We calculate the Poisson's ratio, linear thermal expansion coefficient at 300 K and Debye temperature of 8 crystals that contain lanthanum with PBEsol, using Quantum ESPRESSO, and collect the values in the table below.

```
crystal,Poisson's ratio,linear thermal expansion at 300 K (×10⁻⁶/K),elastic Debye temperature (K)
LaIr2Si2 (I4/mmm),0.23,7.1,395.85
LaAlSi (I4_1md),0.22,9.2,409.54
La4PSe3 (Pm-3m),0.28,10.1,282.16
LaB2C2 (P4/mbm),0.21,4.8,695.96
La3Y (Cu3Au type),0.24,7.0,184.11
La2O3 (R-3c),0.33,7.6,332.82
LaAlGe (I4_1md),0.23,11.7,351.04
La4AsP3 (Pm-3m),0.25,9.3,314.04
```

The Poisson's ratio ranges from 0.21 for LaB2C2 to 0.33 for La2O3. Crystals with a higher Poisson's ratio tend to have a lower Debye temperature, though the relation is not strict. La2O3 and La3Y go against this tendency: La2O3 has the higher Poisson's ratio (0.33 against 0.24), yet its Debye temperature is higher (332.82 K against 184.11 K).